Point defects in crystals that contain molybdenum compared by distance to the site's neighbours and change in volume per atom

Below are the distance to the site's neighbours and change in volume per atom of 8 point defects in crystals that contain molybdenum, all calculated in the unnamed code at the PBE+D3(BJ) level.

```
crystal,crystal structure,defect,mean distance to neighbours (Å),change in volume (%)
Mo4Te3Se2S3,Cm,25% P,2.4296,-2.156
TaMoS4,P-6m2,"V-doped, +1% biaxial strain in the (0001) plane, cell of 24 atoms",2.3728,-0.551
Mo2TeSe3,P3m1,"N-doped, −1.5% biaxial strain in the (0001) plane, cell of 24 atoms",1.9774,-0.303
WMoTe4,P2_1/m,"Cl-doped, cell of 24 atoms",2.4715,0.149
TiPdMoS6,Cm,"Se-doped, cell of 27 atoms",2.6263,0.817
NbWMo2S8,P-6m2,"Sc-doped, cell of 48 atoms",2.4811,1.058
WMoSe2S2,P-6m2,"Sc-doped, cell of 24 atoms",2.4992,1.992
ReMo3S8,Imm2,12.5% Sb,2.7454,4.703
```

At the extremes of change in volume per atom stand ReMo3S8 with 12.5% Sb with 4.703 % and Mo4Te3Se2S3 with 25% P with -2.156 %. In most pairs of crystals, the one with the larger change in volume per atom also has the larger distance to the site's neighbours. N-doped Mo2TeSe3 goes against this: its change in volume per atom is larger than that of Mo4Te3Se2S3 with 25% P (-0.303 % against -2.156 %), yet its distance to the site's neighbours is smaller (1.9774 Å against 2.4296 Å). The 3 crystals that contain tellurium have a mean change in volume per atom of -0.770 %, the others one of 1.604 %.